### Crystals of three elements, with calculated elastic constant C11, shear modulus and Poisson's ratio

For 17 crystals of three elements, the elastic constant C11, shear modulus and Poisson's ratio were calculated with GFN1-xTB in tblite 0.8.0 and collected in the table below.

| crystal | structure | C11 (GPa) | shear modulus (GPa) | Poisson's ratio |
|---|---|---|---|---|
| Al2GaAs3 | I-4m2 | 107.24 | 28.4 | 0.30 |
| AlInP2 | I-42d | 95.81 | 30.7 | 0.31 |
| Ti3SeS2 | P-6m2 | 113.44 | 39.4 | 0.29 |
| In8AsP7 | R3 | 96.94 | 26.5 | 0.32 |
| Al4As3P | P3m1 | 111.69 | 30.1 | 0.31 |
| Al3In2P5 | R3m | 113.31 | 30.4 | 0.31 |
| Si5SnN8 | F-43m | 351.57 | 132.1 | 0.23 |
| AlIn2P3 | I-4m2 | 113.25 | 27.4 | 0.32 |
| In4AsN3 | P-43m | 92.80 | 15.7 | 0.40 |
| LiW6Se8 | R-3 | 83.58 | 23.8 | 0.33 |
| Ga3AsP2 | P3m1 | 118.35 | 35.8 | 0.27 |
| Si4GeC5 | I-4m2 | 396.50 | 131.7 | 0.23 |
| B4AsP3 | I-42m | 297.10 | 132.8 | 0.17 |
| LiHgC12 | P6/mmm | 653.07 | 63.6 | 0.25 |
| AlInP2 | P-4m2 | 116.11 | 28.8 | 0.32 |
| B2PN | R3m | 412.34 | 170.8 | 0.18 |
| Si6SnPb | P-42m | 99.42 | 28.6 | 0.33 |

In4AsN3 showed the highest Poisson's ratio in the table (0.40), while the lowest Poisson's ratio, 0.17, was found for B4AsP3. Crystals with a higher Poisson's ratio tended to have a lower shear modulus. Compared with In8AsP7, Si6SnPb had a higher Poisson's ratio, 0.33 against 0.32, but a higher shear modulus, 28.6 GPa against 26.5 GPa, contrary to the tendency. Another exception was found for AlInP2 (I-42d) and Al2GaAs3. Although AlInP2 (I-42d) had the higher Poisson's ratio, at 0.31 compared with 0.30 for Al2GaAs3, its shear modulus (30.7 GPa) was higher than that of Al2GaAs3 (28.4 GPa). For the 6 crystals that contain indium, the mean Poisson's ratio came to 0.33. The remaining crystals averaged 0.26.